Point defects in crystals that contain scandium: calculated defect formation energy, outward shift of the neighbours and maximum shift of a host atom

For 11 point defects in crystals that contain scandium we calculated the defect formation energy, outward shift of the neighbours and maximum shift of a host atom with MACE-MPA-0, using MACE 0.3.16, and the results are collected in the table below.

```
crystal    crystal structure                                               defect  defect formation energy (eV)  mean outward shift of neighbours (Å)  max. shift of a host atom (Å)
ScAlB2N4                  Pm                         Al vacancy, cell of 31 atoms                          3.07                                  0.26                           0.46
Y2Sc3InN6                 Pm           Sc vacancy (site 3 of 3), cell of 35 atoms                          7.60                                  0.27                           0.37
Sc3AlGaN5                 Cm           Sc vacancy (site 3 of 3), cell of 29 atoms                          7.16                                  0.12                           0.26
Ba2ScTaO6               Amm2           O vacancy (next to 1 Ta), cell of 29 atoms                          6.10                                  0.02                           0.15
ScAlCu2O4               P2/m    Sc-on-Cu antisite (6-fold site), cell of 32 atoms                         -2.68                                  0.09                           0.12
LuScTa2O8                 P2    Sc-on-Ta antisite (site 2 of 2), cell of 24 atoms                          3.62                                  0.09                           0.12
ScAlInN3                P3m1  N vacancy (next to 3 Al and 3 Sc), cell of 23 atoms                          3.71                                  0.07                           0.10
MgSc2Se4              spinel                         Mg vacancy, cell of 27 atoms                          2.88                                  0.00                           0.10
ScInN2                  Pmm2    Sc-on-In antisite (site 1 of 3), cell of 24 atoms                         -4.53                                 -0.05                           0.07
ScZnInO4                 R3m                  Sc-on-In antisite, cell of 28 atoms                         -4.53                                 -0.05                           0.06
Sc3InN4               I4/mmm                  Sc-on-In antisite, cell of 32 atoms                         -4.68                                 -0.05                           0.06
```

On the whole, crystals with a larger maximum shift of a host atom also tend to have a larger outward shift of the neighbours, although the trend is not without exceptions. The O vacancy in Ba2ScTaO6 and the Sc-on-Cu antisite in ScAlCu2O4 go against this tendency: with a maximum shift of a host atom of 0.15 Å, the O vacancy in Ba2ScTaO6 exceeds the Sc-on-Cu antisite in ScAlCu2O4 (0.12 Å) in this respect, yet its outward shift of the neighbours, 0.02 Å, is smaller than that of the Sc-on-Cu antisite in ScAlCu2O4, 0.09 Å. Averaged over the 4 crystals that contain aluminium, the outward shift of the neighbours is 0.14 Å, whereas the remaining crystals average 0.03 Å.

The defects are neutral, and their energies are for atoms exchanged with the pure elements.